Using the unnamed code with HSEsol, the ionisation energy, electron affinity and minimum direct gap were calculated for 12 films with (100) faces that contain oxygen, and the table below gives the values. Relaxed structures were taken from a prior step with PBEsol.

```
crystal               crystal structure                     film  ionisation energy (eV)  electron affinity (eV)  minimum direct gap (eV)
HfTiO4(100)                           –   12 Å, O at the surface                     8.3                    3.15                    5.251
Ba6Sn3Pb3S4O14(100)                   –    9 Å, S at the surface                     7.3                    6.28                    1.072
Zn3CdO4(100)                          –  11 Å, Cd at the surface                     6.6                    4.43                    2.119
SiGeN2O(100)                       P2_1                   14.4 Å                     7.7                    3.26                    4.601
HgSO4(100)                       Pmn2_1                    9.8 Å                     8.7                    5.66                    3.536
Hf2Ti2SeO7(100)                       –  12 Å, Se at the surface                     6.5                    4.27                    2.279
TiO2(100)                        P2_1/c                   14.1 Å                     8.7                    5.00                    3.703
Hf2Ti2TeO7(100)                       –  12 Å, Te at the surface                     5.4                    4.20                    1.248
Ba6Sn3Pb3Se4O14(100)                  –   9 Å, Se at the surface                     6.9                    6.27                    0.651
BaScIO2(100)                       Cmcm                   12.1 Å                     7.1                    4.20                    3.037
ZnO(100)                              –  11 Å, Zn at the surface                     6.7                    4.16                    2.583
SnSiO4(100)                         I-4                    7.9 Å                     9.7                    4.95                    4.847
```

With 5.251 eV, HfTiO4(100) shows the largest minimum direct gap of the set, whereas Ba6Sn3Pb3Se4O14(100), at 0.651 eV, shows the smallest minimum direct gap. A tendency can be seen for the ionisation energy to be higher in crystals whose minimum direct gap is larger. For Hf2Ti2SeO7(100) and Ba6Sn3Pb3S4O14(100) the tendency does not hold. With 2.279 eV, the minimum direct gap of Hf2Ti2SeO7(100) is larger than the 1.072 eV of Ba6Sn3Pb3S4O14(100), yet its ionisation energy, 6.5 eV, is lower than 7.3 eV. Taken on their own, the 3 crystals that contain barium give a mean minimum direct gap of 1.587 eV, against 3.352 eV for the rest.